The densities of states near the Fermi level of 8 crystals that contain hafnium were computed with Quantum ESPRESSO, using LDA, and are shown in the following table. Before these calculations, all structures were relaxed with r2SCAN+D3(BJ). The mean atomic mass column needs no calculation, since it follows from the formula alone.

| crystal | structure | DOS within 0.2 eV of the Fermi level (states/eV per atom) | mean atomic mass (u) |
|---|---|---|---|
| Hf3Te2 | I4/mmm | 0.504 | 158.1 |
| HfWTe2Se2 | P-6m2 | 0.362 | 129.2 |
| ZrHfSnTe6 | P3m1 | 0.318 | 128.2 |
| HfTe2 | R-3m | 0.263 | 144.6 |
| HfMoS4 | P-6m2 | 0.209 | 67.1 |
| HfWSe2S2 | P3m1 | 0.168 | 97.4 |
| HfTeSe | C2/m | 0.128 | 128.4 |
| HfZnGa2O6 | P-6m2 | 0.111 | 47.9 |

The highest density of states near the Fermi level in the table belongs to Hf3Te2, at 0.504 states/eV per atom. The lowest belongs to HfZnGa2O6, at 0.111 states/eV per atom. As a rule, the mean atomic mass is higher where the density of states near the Fermi level is higher, though the rule is not strict. One exception is HfMoS4. Its density of states near the Fermi level is higher than that of HfTeSe (0.209 states/eV per atom against 0.128 states/eV per atom), and still its mean atomic mass, at 67.1 u, is lower than that of HfTeSe, at 128.4 u.